Computed maximum atomic spin moment and surface energy for films with (110) faces that contain copper

Using the unnamed code at the PBEsol level, the maximum atomic spin moment and surface energy were worked out for 7 films with (110) faces that contain copper, as the table shows.

```
crystal,crystal structure,film,max. spin moment of an atom (μB),surface energy (J/m²)
ErYCu2(110),Heusler,4.8 Å,2.40,1.1
CoCuPt2(110),Pmmm,6.5 Å,2.05,2.0
CoNiCu(110),I4mm,7.0 Å,1.85,2.5
CoCu2(110),I4/mmm,8.7 Å,1.76,2.1
AlCoCu(110),I4mm,6.0 Å,0.88,2.0
NiCuO4(110),Imma,6.0 Å,0.35,0.9
Al2CoCu(110),P4/mmm,6.1 Å,0.23,1.8
```

Knowing the maximum atomic spin moment of a crystal here said little about its surface energy. The largest maximum atomic spin moment belonged to ErYCu2(110) (2.40 μB), the smallest to Al2CoCu(110) (0.23 μB).